Below you'll find 13 crystals that contain aluminium with their minimum optical phonon frequency, bulk modulus, maximum zone-centre phonon frequency without LO shift and elastic constant C11. These are calculated values. The method was PET-OMat-S, run in UPET 0.3.1.

```
crystal	structure	min. optical phonon at Γ (cm⁻¹)	bulk modulus (GPa)	max. phonon at Γ, no LO shift (cm⁻¹)	C11 (GPa)
ScAlCdAu	F-43m	98	86	234	90
Ti5Al4Cu	P4/mmm	80	111	298	165
AlFeCo3Pd3	P-4m2	96	143	305	160
NbAl2Ir	I-4m2	125	171	343	214
Al3W2	I4/mmm	100	153	356	173
AlCoIr2	P3m1	83	224	369	417
Ti2Al3AgRu4	P4mm	64	156	371	292
Al6SbP5	P3m1	45	73	449	128
BeAl2SiAs4	I-42m	108	70	506	113
Cr2AlN	P6_3/mmc	80	117	586	192
Sc2AlBiO6	R3	107	159	633	276
VAl2BiO6	R3	131	164	681	318
VAl3O6	R3	254	218	694	396
```

Crystals with a higher elastic constant C11 mostly have a higher bulk modulus as well. It is a tendency, not a strict rule. Ti2Al3AgRu4 is one case that doesn't fit. Its elastic constant C11 of 292 GPa is higher than the 214 GPa of NbAl2Ir. Its bulk modulus of 156 GPa is lower than the 171 GPa of NbAl2Ir.